# Results for films that contain tellurium: electron affinity and band gap

Each row is one of 9 films that contain tellurium. The columns hold the electron affinity and band gap. We calculated them in VASP with HSE06. The crystal structures were relaxed beforehand with a different method, PBEsol.

| crystal | crystal structure | film | electron affinity (eV) | band gap (eV) |
|---|---|---|---|---|
| Sb4Te5Se(010) | C2/m | 8.5 Å | 3.995 | 1.09 |
| Pb2TeSe(11-20) | R-3m | 8.9 Å | 3.601 | 1.42 |
| PdPtTe4(001) | P2_1/c | 6.6 Å | 4.638 | 0.55 |
| Cd3Te2Se(100) | I-4m2 | 4.5 Å | 3.248 | 2.62 |
| Mg5TeS4(100) | I-4m2 | 6.2 Å | 2.847 | 2.69 |
| GeSnTe2(010) | Cm | 4.3 Å | 3.708 | 0.89 |
| CdTe(110) | zinc blende | 9.3 Å | 3.482 | 2.27 |
| Sc2Ge2Te3Se2(010) | Cm | 5.7 Å | 3.236 | 1.88 |
| Pb2TeS(11-20) | R-3m | 4.4 Å | 3.094 | 2.10 |

The band gap and the electron affinity mostly move in opposite directions here. Where the band gap is larger, the electron affinity is usually smaller. Take Cd3Te2Se(100) and Pb2TeS(11-20). The band gap of Cd3Te2Se(100) is larger, 2.62 eV against 2.10 eV. But its electron affinity is larger, 3.248 eV against 3.094 eV.

CdTe(110) and Sc2Ge2Te3Se2(010) are another exception. CdTe(110) has the larger band gap (2.27 eV against 1.88 eV). Yet its electron affinity is larger: 3.482 eV against 3.236 eV. The largest electron affinity belongs to PdPtTe4(001) (4.638 eV). The smallest electron affinity belongs to Mg5TeS4(100) (2.847 eV).